The net spin moment per atom, degree of spin polarisation near the Fermi level and density of states near the Fermi level given below for 12 crystals that contain nickel were obtained from PBE calculations performed with VASP. The crystal structures had previously been relaxed with PBEsol. The mean atomic mass listed in the table is not a calculated quantity but follows directly from the chemical formula.

```
crystal	mean atomic mass (u)	net moment per atom (μB)	degree of spin polarisation (%)	DOS within 0.2 eV of the Fermi level (states/eV per atom)
Fe4Ni (C2/m)	56.41	2.10	24.12	1.05
Fe2Ni2N (P4/mmm)	48.62	1.19	59.48	0.96
CoNiPt2 (Pmmm)	126.95	0.81	50.25	1.16
Ni3Pd4 (R-3m)	85.97	0.50	68.69	1.56
Co2Ni3Ru3 (P-4m2)	74.64	0.45	20.90	1.48
Al3Co2Ni2 (R-3m)	45.17	0.37	44.95	1.10
CoNiRu2 (Cm)	79.94	0.31	17.96	1.29
AlNi6Pt (P4/mmm)	71.78	0.27	55.97	1.40
Ni8AsC (P4/mmm)	55.65	0.16	38.26	1.35
Ti4NiRu5 (P4/mmm)	75.55	0.14	12.97	0.75
TiNiBi2Te6 (R3)	129.01	0.14	13.81	0.54
Ti4NiRh5 (P4/mmm)	76.47	0.03	9.75	1.01
```

The degree of spin polarisation near the Fermi level ranges from 9.75 % for Ti4NiRh5 to 68.69 % for Ni3Pd4. As a rule, though not in every case, the net spin moment per atom is larger for crystals whose degree of spin polarisation near the Fermi level is higher. A comparison of AlNi6Pt and Fe4Ni runs against this tendency. AlNi6Pt has the higher degree of spin polarisation near the Fermi level of the two (55.97 % against 24.12 %), while its net spin moment per atom (0.27 μB) is smaller than that of Fe4Ni (2.10 μB).